Here, 11 crystals that contain aluminium are listed with their mean nearest-neighbour distance and formation energy. Each value was computed with PBEsol in Quantum ESPRESSO.

```
crystal             mean nearest-neighbour distance (Å)  formation energy (eV/atom)
AlIn3P4 (Pmmm)                                    2.679                      0.0942
MgAl (Fd-3m)                                      3.000                      0.0444
Mg5Al3 (Amm2)                                     2.981                      0.0173
AlIn2Sb2As (I-4m2)                                2.664                     -0.1205
Al3Ir (Pmm2)                                      2.650                     -0.4361
ScZrAl6 (Fm-3m)                                   2.877                     -0.4921
AlB4P4N (R3m)                                     1.877                     -0.5876
Zr4Al2CO (P-3m1)                                  2.437                     -1.1016
ScAl5N6 (P3m1)                                    1.912                     -1.4895
YSc4AlN6 (Cm)                                     2.182                     -1.8147
Sc3AlO6 (R3)                                      1.972                     -3.4600
```

AlIn3P4 has a formation energy of 0.0942 eV/atom. This is the highest formation energy in the table. Sc3AlO6 has the lowest formation energy, at -3.4600 eV/atom. In most cases, a higher formation energy goes with a larger mean nearest-neighbour distance. Comparing AlB4P4N and YSc4AlN6 shows an exception. The formation energy is higher for AlB4P4N (-0.5876 eV/atom) than for YSc4AlN6 (-1.8147 eV/atom). The mean nearest-neighbour distance, however, is smaller for AlB4P4N (1.877 Å) than for YSc4AlN6 (2.182 Å). Likewise, AlIn3P4 and Mg5Al3 go against the tendency. The formation energy is higher for AlIn3P4 (0.0942 eV/atom) than for Mg5Al3 (0.0173 eV/atom). The mean nearest-neighbour distance of AlIn3P4 (2.679 Å) is nevertheless smaller than that of Mg5Al3 (2.981 Å).